The mean nearest-neighbour distance and band gap of 20 crystals that contain silicon were calculated with GFN1-xTB in tblite 0.8.0, and the results are collected in the following table. The mean atomic mass listed in the table is obtained from the formula and does not depend on the calculations.

```json
[
  {"crystal": "Si3N4 (I-43d)", "mean nearest-neighbour distance (Å)": 1.79, "band gap (eV)": 4.598, "mean atomic mass (u)": 20.0},
  {"crystal": "Si6GeSn2C7 (P3m1)", "mean nearest-neighbour distance (Å)": 1.98, "band gap (eV)": 0.000, "mean atomic mass (u)": 35.2},
  {"crystal": "Si8SnC (R3m)", "mean nearest-neighbour distance (Å)": 2.29, "band gap (eV)": 0.000, "mean atomic mass (u)": 35.5},
  {"crystal": "Si2GeC5 (Cm)", "mean nearest-neighbour distance (Å)": 1.76, "band gap (eV)": 2.091, "mean atomic mass (u)": 23.6},
  {"crystal": "SiGe (P-6m2)", "mean nearest-neighbour distance (Å)": 2.46, "band gap (eV)": 0.260, "mean atomic mass (u)": 50.4},
  {"crystal": "Si3Ge4C (P3m1)", "mean nearest-neighbour distance (Å)": 2.31, "band gap (eV)": 0.000, "mean atomic mass (u)": 48.3},
  {"crystal": "Si4Ge2SnC (Cm)", "mean nearest-neighbour distance (Å)": 2.22, "band gap (eV)": 0.000, "mean atomic mass (u)": 48.5},
  {"crystal": "Si6SnC3 (Cm)", "mean nearest-neighbour distance (Å)": 1.99, "band gap (eV)": 0.000, "mean atomic mass (u)": 32.3},
  {"crystal": "Si8GeSnC10 (C222)", "mean nearest-neighbour distance (Å)": 1.94, "band gap (eV)": 1.953, "mean atomic mass (u)": 26.8},
  {"crystal": "Si5Ge3 (P3m1)", "mean nearest-neighbour distance (Å)": 2.44, "band gap (eV)": 0.232, "mean atomic mass (u)": 44.8},
  {"crystal": "SiGe2C5 (I-42m)", "mean nearest-neighbour distance (Å)": 1.74, "band gap (eV)": 2.065, "mean atomic mass (u)": 29.2},
  {"crystal": "SiGe3C4 (Pm-3m)", "mean nearest-neighbour distance (Å)": 2.17, "band gap (eV)": 0.000, "mean atomic mass (u)": 36.8},
  {"crystal": "Si6SnC (R3m)", "mean nearest-neighbour distance (Å)": 2.20, "band gap (eV)": 0.000, "mean atomic mass (u)": 37.4},
  {"crystal": "HfTa2Si9C12 (P31m)", "mean nearest-neighbour distance (Å)": 1.94, "band gap (eV)": 0.000, "mean atomic mass (u)": 39.1},
  {"crystal": "HfSi4PbN8 (P1)", "mean nearest-neighbour distance (Å)": 1.79, "band gap (eV)": 1.636, "mean atomic mass (u)": 43.6},
  {"crystal": "Zr2TaSi9C12 (P31m)", "mean nearest-neighbour distance (Å)": 1.96, "band gap (eV)": 0.000, "mean atomic mass (u)": 31.7},
  {"crystal": "SiGe7 (R3)", "mean nearest-neighbour distance (Å)": 2.43, "band gap (eV)": 0.000, "mean atomic mass (u)": 67.1},
  {"crystal": "Si4Ge3Sn (Pm)", "mean nearest-neighbour distance (Å)": 2.44, "band gap (eV)": 0.000, "mean atomic mass (u)": 56.1},
  {"crystal": "Si5GeN8 (R-3m)", "mean nearest-neighbour distance (Å)": 1.85, "band gap (eV)": 2.123, "mean atomic mass (u)": 23.2},
  {"crystal": "Si4Ge3SnC2 (Cm)", "mean nearest-neighbour distance (Å)": 2.10, "band gap (eV)": 0.000, "mean atomic mass (u)": 47.3}
]
```

Among these crystals, SiGe has the largest mean nearest-neighbour distance (2.46 Å) and SiGe2C5 the smallest mean nearest-neighbour distance (1.74 Å). A larger mean nearest-neighbour distance is, for most entries, accompanied by a higher mean atomic mass. One exception concerns Si6SnC3 and HfSi4PbN8. The mean nearest-neighbour distance is larger for Si6SnC3 (1.99 Å) than for HfSi4PbN8 (1.79 Å), whereas the mean atomic mass is lower for Si6SnC3 (32.3 u) than for HfSi4PbN8 (43.6 u). A similar mean nearest-neighbour distance does not imply a similar mean atomic mass: Si5Ge3 and SiGe7 agree closely in mean nearest-neighbour distance (2.44 Å and 2.43 Å), yet their mean atomic masses are 44.8 u and 67.1 u.